### Values of formation energy and band gap for crystals that contain oxygen

The formation energy and band gap shown here for 16 crystals that contain oxygen come from PBEsol calculations run in CP2K.

```
crystal,formation energy (eV/atom),band gap (eV)
ScAlO3 (R3c),-3.3427,4.74
KPH2SO3 (Cm),-1.5973,4.52
La2Zr2O7 (Cmc2_1),-3.4870,3.76
BaSrZr2O6 (R3m),-3.3674,3.15
HfSnO4 (Pnc2),-2.6165,3.01
Sr2CaWO6 (Fm-3m),-2.8845,2.79
KLiTaNbO6 (R3),-2.6847,2.75
CsLiTa2O6 (R3m),-2.6391,2.71
TaNb3O10 (Pm),-2.6586,2.50
Sr2ScTaO6 (P4/mmm),-3.2986,1.30
In2O3 (R-3c),-1.5893,1.06
SrSnCO (P3m1),-0.7123,0.41
CrSO6 (P4mm),-1.0804,0.00
BaBiO3 (P2_1/c),-1.8608,0.00
HfRuPb2O6 (I4mm),-1.8693,0.00
InAgO (Cmme),-0.2856,0.00
```

Crystals with a larger band gap tend to have a lower formation energy. Compare KPH2SO3 with Sr2ScTaO6. Although the band gap of KPH2SO3 is larger (4.52 eV against 1.30 eV), its formation energy is higher, at −1.5973 eV/atom against −3.2986 eV/atom.